# Crystals that contain lithium with their calculated minimum optical phonon frequency and elastic constant C33

Listed are 14 crystals that contain lithium and their minimum optical phonon frequency and elastic constant C33. The calculations used PET-OMAD-S and were carried out in UPET.

```
crystal	structure	min. optical phonon at Γ (cm⁻¹)	C33 (GPa)
LiIO3	P6_3	136	59.2
NaLiS	P4/nmm	139	68.3
Li2CuS2	P-4m2	152	56.6
CaLi2HfSn4	P4/mmm	57	121.3
LiIn2AgSe4	I-4	43	52.7
LiLa2Rh2	P4/mbm	25	119.0
Li3GaIn	R3m	116	85.1
SrLiP	P6_3/mmc	92	62.6
LiIr	WC type	190	205.7
LiPtClO6	P312	105	67.2
LiPN2	I-42d	303	208.1
Li3AgH8N4	I-4	54	48.7
CaLiSn	P6_3/mmc	56	101.4
Li4BN2Cl	P4/mmm	174	0.4
```

The minimum optical phonon frequency and the elastic constant C33 show no clear relation in this table. Among these crystals, LiPN2 has the highest minimum optical phonon frequency (303 cm⁻¹) and LiLa2Rh2 the lowest minimum optical phonon frequency (25 cm⁻¹). These are calculated crystals, and the calculations do not show that all of them can be made. Some have never existed outside of paper.